Minimum optical phonon frequency, Young's modulus and maximum zone-centre phonon frequency without LO shift of crystals that contain zinc

The minimum optical phonon frequency, Young's modulus and maximum zone-centre phonon frequency without LO shift of 11 crystals that contain zinc are given below. Each value is a calculated result. The calculations used MACE-MPA-0+D3(BJ) in MACE.

```
crystal     structure  min. optical phonon at Γ (cm⁻¹)  Young's modulus (GPa)  max. phonon at Γ, no LO shift (cm⁻¹)
Zn2CdTe3       Cmc2_1                             32.8                     46                                181.65
MgZn4Te5          R3m                             25.1                     47                                272.95
MgZn3CdSe5        R3m                             25.7                     51                                316.57
ZnAl4As4Se        R3m                             45.4                     90                                364.44
Mg2ZnCd2S5       Imm2                             38.4                     49                                392.29
TiZnAs2S8          C2                             47.9                     37                                392.30
Zn3CdO4          R-3m                             79.4                    162                                509.70
MgZn4O5          C2/m                            122.3                    204                                510.38
Mg4Zn3O7         R-3m                             69.8                    228                                575.62
Mg3Zn4CdO8         Pm                             57.0                     99                                589.13
ZnSnO3           C2/m                             71.5                    121                                646.26
```

The highest minimum optical phonon frequency belongs to MgZn4O5, with 122.3 cm⁻¹. The lowest belongs to MgZn4Te5, with 25.1 cm⁻¹. The minimum optical phonon frequency mostly grows with the maximum zone-centre phonon frequency without LO shift. A few crystals may break this pattern. An exception: Mg3Zn4CdO8 has a maximum zone-centre phonon frequency without LO shift of 589.13 cm⁻¹, above the 509.70 cm⁻¹ of Zn3CdO4. Its minimum optical phonon frequency, 57.0 cm⁻¹, is lower than the 79.4 cm⁻¹ of Zn3CdO4. ZnSnO3 and MgZn4O5 likewise go against the tendency. The maximum zone-centre phonon frequency without LO shift of ZnSnO3 (646.26 cm⁻¹) is higher than that of MgZn4O5 (510.38 cm⁻¹). Even so, the minimum optical phonon frequency of ZnSnO3 (71.5 cm⁻¹) is lower than that of MgZn4O5 (122.3 cm⁻¹). 5 crystals contain oxygen. Their mean minimum optical phonon frequency is 80.0 cm⁻¹. The mean for the others is 35.9 cm⁻¹. Some of these crystals exist only on paper. Whether all of them can be made is not shown by such calculations.